# Calculated maximum atomic spin moment and maximum gap near the Fermi level for point defects in crystals that contain oxygen

The following table gives maximum atomic spin moment and maximum gap near the Fermi level for 11 point defects in crystals that contain oxygen, as calculated by the unnamed code at the r2SCANh level. Crystal structures were relaxed with r2SCAN before these calculations.

\begin{tabular}{lrrrr}
\hline
crystal & crystal structure & defect & max. spin moment of an atom (μB) & max. gap near the Fermi level (eV) \\
\hline
NaCNO & R3m & Na vacancy, cell of 51 atoms & 0.045 & 5.527 \\
AlBO3 & R-3c & Si-doped, cell of 40 atoms & 0.302 & 4.865 \\
CaO2 & C2/c & Na-doped, cell of 54 atoms & 0.127 & 4.233 \\
Ca2SnO4 & Pbam & Ga-doped, cell of 56 atoms & 0.132 & 3.844 \\
Na2MgC2O6 & R-3 & Cl-doped, cell of 44 atoms & 0.183 & 3.427 \\
Sc2AlGaO6 & Cm & Sc vacancy (6-fold site), cell of 29 atoms & 0.783 & 3.104 \\
ZrTi3O8 & Pm & Ti interstitial, cell of 25 atoms & 0.660 & 2.888 \\
LaYNb2O8 & C2 & Nb vacancy (site 2 of 2), cell of 23 atoms & 0.324 & 2.623 \\
MgMoO4 & C2/m & Ag-doped, cell of 24 atoms & 0.534 & 2.525 \\
Zr2HfTiO8 & I-4 & Hf vacancy, cell of 47 atoms & 0.780 & 2.248 \\
Ni2SiO4 & spinel & Se-doped, cell of 28 atoms & 1.746 & 2.152 \\
\hline
\end{tabular}

The data show a general tendency for maximum gap near the Fermi level to fall as maximum atomic spin moment rises. The tendency does not hold for the Sc vacancy in Sc2AlGaO6 compared with Ag-doped MgMoO4. Although the Sc vacancy in Sc2AlGaO6 has the larger maximum atomic spin moment (0.783 μB, against 0.534 μB for Ag-doped MgMoO4), its maximum gap near the Fermi level of 3.104 eV is larger than the 2.525 eV of Ag-doped MgMoO4. The largest maximum gap near the Fermi level in the table is that of the Na vacancy in NaCNO (5.527 eV), the smallest that of Se-doped Ni2SiO4 (2.152 eV).